## Results for crystals that contain nickel: calculated formation energy and mean nearest-neighbour distance

The table below lists the formation energy and mean nearest-neighbour distance of 18 crystals that contain nickel, calculated with r2SCAN in VASP 6.6.1.

| crystal | formation energy (eV/atom) | mean nearest-neighbour distance (Å) |
|---|---|---|
| Ni3Ag3Sn2 (P4mm) | 0.03 | 2.6574 |
| In4NiCu7 (P-3m1) | 0.02 | 2.6270 |
| NiPd (R-3m) | 0.03 | 2.6199 |
| Ni4Ir5 (I4/mmm) | 0.07 | 2.6032 |
| Ni2SnBi (P-3m1) | -0.10 | 2.5892 |
| ZrNiGe2 (P4/nmm) | -0.60 | 2.5602 |
| V2Ni5Pd5 (Pmmm) | -0.12 | 2.5488 |
| Al2Ni2Cu3Ag (Pmm2) | -0.18 | 2.5321 |
| Rb4Ni3Pd3S8 (C2) | -0.88 | 2.5170 |
| AlNi4Ge3 (Im-3m) | -0.16 | 2.5149 |
| TaNi3 (Fm-3m) | -0.15 | 2.5132 |
| Al4Ni3Pd (P4/mmm) | -0.74 | 2.5042 |
| FeCoNi2 (P4mm) | -0.04 | 2.4561 |
| NiIrGe2 (Pmc2_1) | -0.33 | 2.3914 |
| NiPd2PtSi4 (Pm) | -0.53 | 2.3732 |
| NiSi (C2/c) | -0.28 | 2.3376 |
| NaNiF3 (cubic perovskite) | -2.53 | 2.1230 |
| YNi2B2C (I4/mmm) | -0.59 | 1.8550 |

Among the crystals in the table, Ni4Ir5 has the highest formation energy, at 0.07 eV/atom, and NaNiF3 has the lowest formation energy, at -2.53 eV/atom. On the whole, a higher formation energy is accompanied by a larger mean nearest-neighbour distance.

FeCoNi2 and ZrNiGe2 go against this tendency. FeCoNi2 has the higher formation energy of the two (-0.04 eV/atom against -0.60 eV/atom). Yet its mean nearest-neighbour distance is smaller: 2.4561 Å against 2.5602 Å. ZrNiGe2 and YNi2B2C have nearly the same formation energy (-0.60 eV/atom and -0.59 eV/atom), yet their mean nearest-neighbour distance values differ clearly, at 2.5602 Å against 1.8550 Å. Calculations of this kind do not establish whether all of these crystals can be made, and some of them exist only on paper.